# Calculated ionisation energy and surface energy of films with (11-20) faces

We report the ionisation energy and surface energy of 7 films with (11-20) faces, calculated at the r2SCAN level with VASP.

| crystal | crystal structure | film | ionisation energy (eV) | surface energy (J/m²) |
|---|---|---|---|---|
| ZnCdO2(11-20) | R3m | 3.4 Å | 5.6 | 0.69 |
| Al2GaIn2As5(11-20) | R3m | 6.2 Å | 5.4 | 0.71 |
| InSb(11-20) | wurtzite | 4.7 Å | 5.2 | 0.35 |
| ScTlS2(11-20) | P6_3/mmc | 9.3 Å | 4.5 | 0.64 |
| GePbC(11-20) | P-3m1 | 3.9 Å | 4.6 | 0.78 |
| CdSiSbN(11-20) | P3m1 | 9.8 Å | 4.9 | 0.40 |
| InBSb2(11-20) | P3m1 | 8.1 Å | 4.6 | 0.14 |

We find the lowest surface energy for InBSb2(11-20), 0.14 J/m², and the highest for GePbC(11-20), 0.78 J/m². Within this table, surface energy gives little indication of ionisation energy. Crystals that contain antimony (3 in total) have a mean surface energy of 0.30 J/m², against 0.70 J/m² for the others.